Each row is one of 6 crystals of space group Cmcm that contain nitrogen. The columns give formation energy and lattice parameter a. Every value was calculated with PBEsol, using the unnamed code.

```
crystal   formation energy (eV/atom)  a (Å)
Ge3N2O3                      −0.8989   3.71
HfTi2AlN                     −1.0631   3.10
TiNb2N3                      −1.4822   2.95
Zr2HfAlN                     −1.0542   3.32
Hf3N2O3                      −2.7582   4.02
V3GeN                        −0.8453   2.99
```

There is no clear pattern between the lattice parameter a and the formation energy in this data.